**The band gaps of crystals of space group P3m1**

This table brings together 10 crystals of space group P3m1 and their band gaps. The numbers come from r2SCAN calculations run in VASP. The crystal structures had been relaxed beforehand with r2SCAN+D3(BJ). The mean atomic mass is fixed by the formula, so it is not a calculated result like the rest.

| crystal | mean atomic mass (u) | band gap (eV) |
|---|---|---|
| AlB5P3N3 | 18.0 | 0.000 |
| Nb2TeSe2S | 83.9 | 0.000 |
| SnBiBr | 135.9 | 0.000 |
| HgPbS2 | 118.0 | 0.000 |
| Al4SbN3 | 34.0 | 0.000 |
| ZrTiSeS3 | 52.4 | 0.155 |
| Bi5AsTe5Se4 | 138.2 | 0.266 |
| Hf4PtSe8S2 | 107.0 | 0.576 |
| W4TeSe4S3 | 106.3 | 0.600 |
| Ga4In4Se7S | 82.7 | 0.894 |

The mean atomic mass does not follow the band gap in any obvious way across this set of crystals. On average, the band gap is 0.415 eV for the 6 crystals that contain selenium and 0.000 eV for the rest.